Each of the 12 crystals of space group P3m1 in the table was calculated with r2SCAN using GPAW 26.7.0, and the columns give their elastic constant C33 and Debye temperature.

```
crystal,C33 (GPa),elastic Debye temperature (K)
KMgBiH6,23.83,185.77
HgCdTe2,70.87,146.12
HgCdSe2,80.29,156.72
Cd3TeS2,85.43,192.54
Cd3HgSeS3,89.59,188.58
MgHg2S3,89.90,191.22
AlGaInSb3,102.37,250.05
AlIn2As3,124.86,286.61
Al2BiAs,125.21,275.57
AlGaInAs3,137.90,319.00
AlGaInP3,163.61,406.64
Ga3As2P,163.73,375.87
```

Of the crystals listed, AlGaInP3 has the highest Debye temperature, 406.64 K, and HgCdTe2 the lowest, 146.12 K. The Debye temperature and the elastic constant C33 go roughly hand in hand: a higher Debye temperature usually comes with a higher elastic constant C33. KMgBiH6 and HgCdTe2 go against this trend. KMgBiH6 has the higher Debye temperature of the two (185.77 K against 146.12 K), yet its elastic constant C33, 23.83 GPa, is lower than that of HgCdTe2, 70.87 GPa. Averaged over the 4 crystals that contain gallium, the Debye temperature is 337.89 K. For the remaining crystals the mean is 202.89 K.